Mean nearest-neighbour distance and density, computed for crystals that contain germanium

For 18 crystals that contain germanium, this entry gives mean nearest-neighbour distance and density as obtained from PBEsol calculations in GPAW 26.7.0. Being fixed by the formula, the mean atomic mass is listed for reference and was not calculated.

| crystal | mean nearest-neighbour distance (Å) | density (g/cm³) | mean atomic mass (u) |
|---|---|---|---|
| Hf4GeSn3 (P-43m) | 2.674 | 7.430 | 142.84 |
| Sr4CdHgGe2 (R-3m) | 3.337 | 5.815 | 101.09 |
| WSiGe (Cmcm) | 2.633 | 11.116 | 94.85 |
| WSi2GeO8 (Pmmm) | 1.829 | 6.583 | 36.72 |
| SiGeO4 (P2) | 1.673 | 3.448 | 27.45 |
| TiSiGe (P2_1/c) | 2.537 | 5.606 | 49.53 |
| ZrFe2Ge2 (I4/mmm) | 2.433 | 7.958 | 69.63 |
| ZrGeO4 (Pmn2_1) | 1.840 | 3.494 | 37.98 |
| CaGaGeH (P3m1) | 2.103 | 4.437 | 45.86 |
| ZrSi5Ge5C (Cm) | 2.249 | 4.235 | 50.57 |
| SiGe7 (R3) | 2.437 | 5.417 | 67.06 |
| Ge2SeS (R-3m) | 2.703 | 5.274 | 64.07 |
| Cd4Ge4As7P (R3m) | 2.443 | 5.333 | 80.97 |
| TaGe (Cmmm) | 2.595 | 11.156 | 126.79 |
| TiTaSiGe (Pmmm) | 2.579 | 8.818 | 82.38 |
| PdWGe (P-62m) | 2.473 | 13.475 | 120.96 |
| Tl3GeF7 (P4/mbm) | 2.182 | 7.276 | 74.43 |
| SrNiGe3 (I4mm) | 2.526 | 6.488 | 72.84 |

The mean atomic mass and the density mostly rise together in this table. Compared with ZrFe2Ge2, Sr4CdHgGe2 has a higher mean atomic mass, 101.09 u against 69.63 u. Even so, its density of 5.815 g/cm³ is lower than that of ZrFe2Ge2, 7.958 g/cm³. That Sr4CdHgGe2 is less dense than ZrFe2Ge2 while having heavier atoms follows from the volumes. Each atom of Sr4CdHgGe2 takes up 28.9 Å³, each atom of ZrFe2Ge2 14.5 Å³, and density is the mean atomic mass divided by this volume. Between SiGeO4, at 3.448 g/cm³, and PdWGe, at 13.475 g/cm³, lie all other densities of the table. A mean density of 10.391 g/cm³ holds for the 3 crystals that contain tungsten. For the remaining crystals it is 6.146 g/cm³.